Results on band gaps for crystals of three elements

Calculations with LDA in FLEUR have now been completed for 15 crystals of three elements, and the table presents the resulting band gaps. The structures used here were relaxed beforehand with r2SCAN+D3(BJ). The mean atomic mass is included for reference. It is obtained from the formula and does not depend on the calculations.

| crystal | structure | band gap (eV) | mean atomic mass (u) |
|---|---|---|---|
| TaPt2Te6 | C2/m | 0.000 | 149 |
| ReMoS4 | P2_1/m | 0.000 | 68 |
| NbMoS4 | P-6m2 | 0.000 | 53 |
| TaSnS4 | P-6m2 | 0.000 | 71 |
| TiSnSe4 | P-3m1 | 0.000 | 80 |
| InAuO2 | P4/mmm | 0.000 | 86 |
| Mg2SbTe2 | P6_3/mmc | 0.000 | 85 |
| ZrHf4Se10 | P-3m1 | 0.278 | 106 |
| AuSbF4 | Cmmm | 0.372 | 66 |
| SnSeS | P2/m | 0.653 | 77 |
| Sn3Se4S2 | C2/m | 0.725 | 82 |
| WMoSe4 | P-6m2 | 0.848 | 99 |
| HfSnS4 | P-3m1 | 0.870 | 71 |
| BiTeCl | P6_3mc | 1.099 | 124 |
| ZnGe2H6 | P2_1/c | 2.337 | 24 |

No clear relation between band gap and mean atomic mass is apparent in this table.